# Results for crystals of space group Cm: density, formation energy and mean nearest-neighbour distance

For 8 crystals of space group Cm I calculated the density, formation energy and mean nearest-neighbour distance with LDA, using CP2K. The results are in the table.

```
crystal      density (g/cm³)  formation energy (eV/atom)  mean nearest-neighbour distance (Å)
BiSb3Te5Se             7.005                     -0.0886                                 2.85
GaIn4Sb3As2            5.781                     -0.1445                                 2.61
Ga3BSb3N               5.915                      0.0924                                 2.12
Cd2Si2Sb3I3            6.099                     -0.1740                                 2.81
GaAlP2                 3.316                     -0.5243                                 2.34
AlGa4AsP4              4.141                     -0.4437                                 2.35
In2Ag2Si               8.186                      0.1843                                 2.75
GaSb11                 6.853                      0.0338                                 2.84
```

Of all the crystals in the table, In2Ag2Si came out with the highest formation energy, 0.1843 eV/atom, while GaAlP2 came out with the lowest formation energy, -0.5243 eV/atom. There was a general tendency for a higher density to go with a higher formation energy. This did not hold for BiSb3Te5Se compared with Ga3BSb3N. With a higher density of 7.005 g/cm³ against 5.915 g/cm³, BiSb3Te5Se still had a lower formation energy, -0.0886 eV/atom against 0.0924 eV/atom.

As is usual for LDA, the volumes were probably slightly too small and the densities correspondingly slightly too high. Some of these crystals exist only on paper, and calculations like these did not tell whether all of them can be made.